The table below has 7 films with (001) faces that contain nitrogen in it. The columns are ionisation energy, minimum direct gap and surface energy. None of it is measured. It all comes from r2SCAN runs in VASP.

```
crystal,crystal structure,film,ionisation energy (eV),minimum direct gap (eV),surface energy (J/m²)
YSc2N3(001),Cmcm,4.7 Å,3.202,1.060,1.12
YN(001),rock salt,9.7 Å,3.286,0.686,1.14
YSc4N5(001),I4/m,6.8 Å,3.496,0.628,1.25
Sc2AlN3(001),C2/m,11.8 Å,3.693,1.494,2.17
AlN(001),rock salt,8.1 Å,4.962,3.845,1.55
YWN3(001),C2/c,5.8 Å,5.431,2.029,1.46
HfMoN2O2(001),C2/m,13.0 Å,7.299,1.569,0.67
```

The ionisation energy runs from 3.202 eV for YSc2N3(001) up to 7.299 eV for HfMoN2O2(001). Now compare the ionisation energy with the minimum direct gap. A higher ionisation energy mostly comes with a larger minimum direct gap. The trend isn't perfect. Compare YSc4N5(001) with YSc2N3(001). Ionisation energy: 3.496 eV and 3.202 eV. Minimum direct gap: 0.628 eV and 1.060 eV. So YSc4N5(001) has the higher ionisation energy, but its minimum direct gap is smaller. Same thing with HfMoN2O2(001) and AlN(001). Look at ionisation energy first. HfMoN2O2(001) is at 7.299 eV and AlN(001) is at 4.962 eV, so HfMoN2O2(001) has the higher ionisation energy. Now minimum direct gap. HfMoN2O2(001) is at 1.569 eV and AlN(001) is at 3.845 eV. So the minimum direct gap of HfMoN2O2(001) is smaller. Mean ionisation energy: 3.464 eV for the 3 crystals that contain scandium, 5.245 eV for the others.